Table: work function and density of states near the Fermi level for films with (010) faces

For 10 films with (010) faces, the work function and density of states near the Fermi level were computed with rev-vdW-DF2 in VASP. The table shows them. The structures used here were relaxed beforehand with PBE.

\begin{tabular}{lrrrr}
\hline
crystal & crystal structure & film & work function (eV) & DOS within 0.2 eV of the Fermi level (states/eV per atom) \\
\hline
TaNbAsP(010) & Imm2 & 5.1 Å & 4.7 & 0.976 \\
TaIrSi(010) & Pnma & 7.6 Å & 5.1 & 0.691 \\
W2MoSi3Ge3(010) & Cm & 9.3 Å & 4.7 & 0.616 \\
ZrTiNb2N4(010) & C2/m & 7.8 Å & 3.7 & 0.583 \\
VW3Si8(010) & Immm & 11.8 Å & 4.6 & 0.569 \\
CoNiGe2(010) & Pmc2\_1 & 6.0 Å & 4.6 & 0.483 \\
W3Si4Ge2(010) & Fmm2 & 20.8 Å & 4.6 & 0.437 \\
Zr2SiGe(010) & P2\_1/m & 5.8 Å & 4.0 & 0.430 \\
Al3Ga(010) & C2/m & 14.6 Å & 4.3 & 0.403 \\
TiTaNbC3(010) & Imm2 & 8.9 Å & 4.0 & 0.278 \\
\hline
\end{tabular}

The density of states near the Fermi level ranges from 0.278 states/eV per atom for TiTaNbC3(010) to 0.976 states/eV per atom for TaNbAsP(010). On the whole, the density of states near the Fermi level is higher where the work function is larger. W3Si4Ge2(010) and ZrTiNb2N4(010) go against this. The work function of W3Si4Ge2(010) is larger (4.6 eV against 3.7 eV), but its density of states near the Fermi level is lower (0.437 states/eV per atom against 0.583 states/eV per atom).